# Table of density and volume per atom for crystals of two elements

This table covers 7 crystals of two elements. The density and volume per atom shown for each were calculated with optB88-vdW, with SIESTA 5.4.2 as the code.

```
crystal,structure,density (g/cm³),volume per atom (Å³)
SiO2,rutile,4.1,8.1
GeTe,zinc blende,4.2,39.4
InBr,CsCl type,5.1,31.8
In2O,Pn-3m,5.7,23.9
YZn,CsCl type,5.7,22.4
MoN,P6_3mc,8.9,10.2
Ag3Sn,P6_3/mmc,9.4,19.6
```

We see no clear link between the volume per atom and the density for these crystals. Mean atomic mass over volume per atom gives the density directly. In units of u and Å³, a factor of 1.6605 turns this into g/cm³. Looking at the density, Ag3Sn comes out on top with 9.4 g/cm³, and SiO2 comes last with 4.1 g/cm³.